### Lattice parameter a, bulk modulus and linear thermal expansion coefficient at 300 K computed for a set of crystals with the half-Heusler structure

Below are the calculated lattice parameter a, bulk modulus and linear thermal expansion coefficient at 300 K of 7 crystals with the half-Heusler structure. The calculations used PET-OMAD-S as implemented in UPET.

```
crystal  a (Å)  bulk modulus (GPa)  linear thermal expansion at 300 K (×10⁻⁶/K)
LiMgSb    6.59                  37                                        16.26
LuPdSb    6.45                  90                                        13.22
LuPtSb    6.46                 102                                        10.69
LuNiSb    6.20                 107                                        11.23
TiNiSn    5.87                 125                                         9.06
NbFeSb    5.89                 153                                         8.91
TaFeSb    5.89                 161                                         8.38
```

There is a general tendency for a larger linear thermal expansion coefficient at 300 K to go with a lower bulk modulus. A departure from this pattern is seen for LuNiSb and LuPtSb. Their linear thermal expansion coefficients at 300 K are 11.23 ×10⁻⁶/K and 10.69 ×10⁻⁶/K, so LuNiSb has the larger linear thermal expansion coefficient at 300 K, but the bulk moduli are 107 GPa and 102 GPa, so the bulk modulus of LuNiSb is higher. No consistent trend in linear thermal expansion coefficient at 300 K appears in the series LuNiSb 11.23 ×10⁻⁶/K, LuPdSb 13.22 ×10⁻⁶/K, LuPtSb 10.69 ×10⁻⁶/K, although only one element changes, each time to the next member of its group.